This table gathers formation energy, shear modulus and bulk modulus for 17 crystals of two elements. All of them came from PET-OMat-S calculations run in UPET.

\begin{tabular}{lrrr}
\hline
crystal & formation energy (eV/atom) & shear modulus (GPa) & bulk modulus (GPa) \\
\hline
Co2As (Pnma) & -0.13 & 44.5 & 142.15 \\
PtSi (zinc blende) & -0.42 & 2.9 & 126.36 \\
Al7Pb (P4/mmm) & 0.16 & 16.1 & 54.52 \\
Li3Bi (Fm-3m) & -0.53 & 19.6 & 27.30 \\
ScSb (P6\_3/mmc) & -0.73 & 11.7 & 51.84 \\
CoGe2 (I4/mcm) & -0.13 & 66.4 & 126.20 \\
FeCu (R-3m) & 0.16 & 42.1 & 122.44 \\
PtBi4 (P4/nbm) & -0.10 & 15.8 & 65.33 \\
CoRh (NiAs type) & 0.06 & 101.8 & 132.73 \\
CuRh (Cm) & 0.08 & 64.2 & 184.16 \\
Fe5Co2 (C2/m) & -0.01 & 84.1 & 154.35 \\
MnPd4 (I4/mmm) & -0.14 & 47.7 & 86.81 \\
LaZn (CsCl type) & -0.33 & 17.7 & 43.71 \\
ZnS (zinc blende) & -0.82 & 33.5 & 69.47 \\
Cd4Pd3 (C2/m) & -0.23 & 10.2 & 30.65 \\
Ni6Pt (R-3m) & 0.04 & 93.6 & 208.62 \\
TiMo (Cmmm) & -0.08 & 29.2 & 170.73 \\
\hline
\end{tabular}

Among these crystals, Ni6Pt had the highest bulk modulus, at 208.62 GPa, and Li3Bi the lowest, at 27.30 GPa. Crystals with a higher shear modulus mostly had a higher bulk modulus as well. Not every pair followed this tendency. Li3Bi had the higher shear modulus (19.6 GPa against 2.9 GPa for PtSi), yet its bulk modulus was lower: 27.30 GPa against 126.36 GPa.